For 13 crystals that contain nickel, the following table gives the shear modulus, volume per atom, Poisson's ratio and bulk modulus. These values come from calculations with SevenNet-l3i5, carried out in SevenNet.

| crystal | structure | shear modulus (GPa) | volume per atom (Å³) | Poisson's ratio | bulk modulus (GPa) |
|---|---|---|---|---|---|
| NiCuAg2Sn4 | C2/m | 16.1 | 21.30 | 0.3817 | 62.72 |
| Hf2NiPt5Si8 | Pm | 17.9 | 15.84 | 0.4457 | 159.20 |
| HfNbNi2 | P4/mmm | 27.9 | 15.48 | 0.4232 | 172.12 |
| Ni3PtAs8 | R-3 | 40.7 | 16.77 | 0.3521 | 123.92 |
| Ni2CuGe2 | Pmma | 44.1 | 13.22 | 0.3597 | 142.32 |
| YCoNi3B | C222 | 61.1 | 12.39 | 0.3301 | 159.46 |
| MnCoNiPd | Pmmm | 64.8 | 12.71 | 0.2978 | 138.59 |
| Ni5Pt | C2/m | 68.9 | 11.84 | 0.3520 | 209.68 |
| Co4NiCu2Pt | P2/m | 71.7 | 11.87 | 0.3435 | 205.08 |
| NdCoNi2B4 | Pm | 74.3 | 10.62 | 0.3078 | 168.59 |
| Al2Ni9Ge | P-3m1 | 76.0 | 11.29 | 0.3288 | 196.74 |
| NiO | R-3m | 81.7 | 9.42 | 0.2808 | 159.01 |
| CoNiB2 | Amm2 | 91.8 | 7.92 | 0.3552 | 286.17 |

Of all the crystals in the table, CoNiB2 has the highest bulk modulus, at 286.17 GPa, whereas NiCuAg2Sn4 has the lowest bulk modulus, at 62.72 GPa. On the whole, the volume per atom and the bulk modulus move in opposite directions: where the volume per atom is larger, the bulk modulus is mostly lower, with some exceptions. HfNbNi2 and NiO run against this tendency. HfNbNi2 has the larger volume per atom (15.48 Å³ against 9.42 Å³), while its bulk modulus of 172.12 GPa is higher than the 159.01 GPa of NiO. Likewise, Hf2NiPt5Si8 has a larger volume per atom than MnCoNiPd, at 15.84 Å³ compared with 12.71 Å³, and yet the bulk modulus of Hf2NiPt5Si8 (159.20 GPa) is higher than that of MnCoNiPd (138.59 GPa). Grouping the table in two, the 3 crystals that contain boron reach a mean bulk modulus of 204.74 GPa, and the other crystals one of 156.94 GPa.